Surface energy and work function of films with (010) faces that contain selenium

The following table contains calculated surface energy and work function for 7 films with (010) faces that contain selenium. All calculations used r2SCAN and were run in VASP.

<table>
<tr><th>crystal</th><th>crystal structure</th><th>film</th><th>surface energy (J/m²)</th><th>work function (eV)</th></tr>
<tr><td>Sn3Te2Se(010)</td><td>C2/m</td><td>19.7 Å</td><td>0.3</td><td>4.2</td></tr>
<tr><td>AgSbSe(010)</td><td>Pnma</td><td>8.6 Å</td><td>0.4</td><td>5.0</td></tr>
<tr><td>Cu2GeSe3(010)</td><td>Cc</td><td>6.0 Å</td><td>0.4</td><td>5.3</td></tr>
<tr><td>Pb3TeSe2(010)</td><td>C2/c</td><td>6.6 Å</td><td>0.5</td><td>4.5</td></tr>
<tr><td>Rb2Pd3Se4(010)</td><td>Fddd</td><td>11.1 Å</td><td>0.8</td><td>4.2</td></tr>
<tr><td>FeAsSe(010)</td><td>P2_1/c</td><td>8.7 Å</td><td>1.1</td><td>4.7</td></tr>
<tr><td>IrSnSe(010)</td><td>P2_1/c</td><td>9.5 Å</td><td>1.2</td><td>4.6</td></tr>
</table>

The values of surface energy span the interval between 0.3 J/m², for Sn3Te2Se(010), and 1.2 J/m², for IrSnSe(010). Within this set, the surface energy shows no systematic dependence on the work function.